Using the unnamed code with r2SCAN, we computed the mean nearest-neighbour distance, electronic permittivity and minimum direct gap for a set of 11 crystals of space group R3m, listed in the table that follows.

```
crystal     mean nearest-neighbour distance (Å)  electronic relative permittivity  minimum direct gap (eV)
KNbO3                                      2.06                              4.87                     3.67
CsKNb2O6                                   2.06                              4.58                     3.26
Al4GaAs4P                                  2.43                              8.56                     1.88
NaNbO3                                     2.01                              4.74                     3.88
Al3In2AsP4                                 2.41                              8.30                     2.14
ZnTe                                       2.65                              7.69                     1.81
PbTiO3                                     1.98                              6.63                     2.73
RbKNb2O6                                   2.07                              4.78                     2.90
CdS                                        2.54                              5.45                     1.58
PbZrO3                                     2.11                              5.39                     3.58
Al3Ga2AsP4                                 2.38                              8.35                     2.06
```

At the top of the range, the electronic permittivity of Al4GaAs4P is highest, at 8.56. At the bottom sits CsKNb2O6, with 4.58. Crystals with a higher electronic permittivity mostly have a smaller minimum direct gap, though the trend is not strict.

Not every crystal fits, though. Al3In2AsP4 has an electronic permittivity of 8.30 against 5.45 for CdS, but its minimum direct gap, at 2.14 eV, is larger than the 1.58 eV of CdS. The mean electronic permittivity is 8.40 among the 3 crystals that contain phosphorus and 5.52 among the rest. A nearly equal electronic permittivity, 5.45 for CdS and 5.39 for PbZrO3, does not mean a similar minimum direct gap: here it is 1.58 eV against 3.58 eV.